## Calculated density of states near the Fermi level and maximum atomic spin moment of point defects in crystals that contain nickel

In this example we computed the density of states near the Fermi level and maximum atomic spin moment of 12 point defects in crystals that contain nickel. Every calculation used PBEsol and was run in VASP 6.6.1.

```
crystal     crystal structure                                             defect  DOS within 0.4 eV of the Fermi level (states/eV per atom)  max. spin moment of an atom (μB)
Ti6Ni16Ge7              Fm-3m                         Mn-doped, cell of 29 atoms                                                      0.730                              3.53
FeNi3              Cu3Au type                         Cd-doped, cell of 32 atoms                                                      0.930                              2.83
CoNi2O3                 P-3m1                       Co vacancy, cell of 23 atoms                                                      0.987                              2.21
FeNiB                    Ima2                        B vacancy, cell of 23 atoms                                                      0.838                              2.21
MnAl4Ni3               P4/mmm                                           6.25% Ge                                                      0.467                              2.03
Fe3NiB2                  Cmcm                         Zn-doped, cell of 24 atoms                                                      0.831                              1.82
CoNi                   P4/mmm                   O interstitial, cell of 33 atoms                                                      1.170                              1.66
CoNi3Si4                   Pm  Co-on-Si antisite (site 1 of 4), cell of 32 atoms                                                      0.419                              1.60
Co2NiMo2               I4/mmm                         Ga-doped, cell of 25 atoms                                                      1.158                              0.99
Co3NiB2                  Cmmm                                           16.7% Pt                                                      0.983                              0.94
Fe3NiB4                    Pm                                            12.5% C                                                      0.652                              0.92
Ni                        hcp                                           2.78% Pt                                                      1.636                              0.67
```

The density of states near the Fermi level was highest for Ni with 2.78% Pt at 1.636 states/eV per atom and lowest for the Co-on-Si antisite in CoNi3Si4 at 0.419 states/eV per atom. Sorting the crystals by density of states near the Fermi level did not put the maximum atomic spin moment in any clear order. The Co vacancy in CoNi2O3 and Co3NiB2 with 16.7% Pt had nearly the same density of states near the Fermi level (0.987 states/eV per atom and 0.983 states/eV per atom), but their maximum atomic spin moment differed clearly: 2.21 μB against 0.94 μB.